## Calculated transverse speed of sound, density and Poisson's ratio of crystals that contain silicon

The following table gives the transverse speed of sound, density and Poisson's ratio of 9 crystals that contain silicon, as calculated with PBEsol in CP2K 2026.2.

```
crystal       structure  transverse speed of sound (km/s)  density (g/cm³)  Poisson's ratio
HfPtSi     half-Heusler                              2.50            12.09           0.3140
HfSiO4             Cmmm                              4.26             7.43           0.2714
NiIrSi4          P4/mmm                              2.79             7.07           0.3603
TiSi               Cmmm                              3.65             4.41           0.3194
SiGe2              P3m1                              3.49             4.26           0.2081
SiO2             rutile                              5.70             4.19           0.2931
SiGe        zinc blende                              3.79             3.82           0.2111
SiGeSe2S2            C2                              2.05             3.63           0.2248
SiC3              P-4m2                              8.98             3.32           0.1396
```

The highest density in the table was found for HfPtSi (12.09 g/cm³), the lowest for SiC3 (3.32 g/cm³). The Poisson's ratio and the density tended to rise together: where the Poisson's ratio was higher, the density was usually higher as well. A comparison of NiIrSi4 and HfPtSi gave a contrary result: NiIrSi4 had a higher Poisson's ratio (0.3603, against 0.3140 for HfPtSi), but its density was lower (7.07 g/cm³, against 12.09 g/cm³). The crystals HfPtSi and TiSi had nearly the same Poisson's ratio (0.3140 and 0.3194) but clearly different values of density (12.09 g/cm³ and 4.41 g/cm³).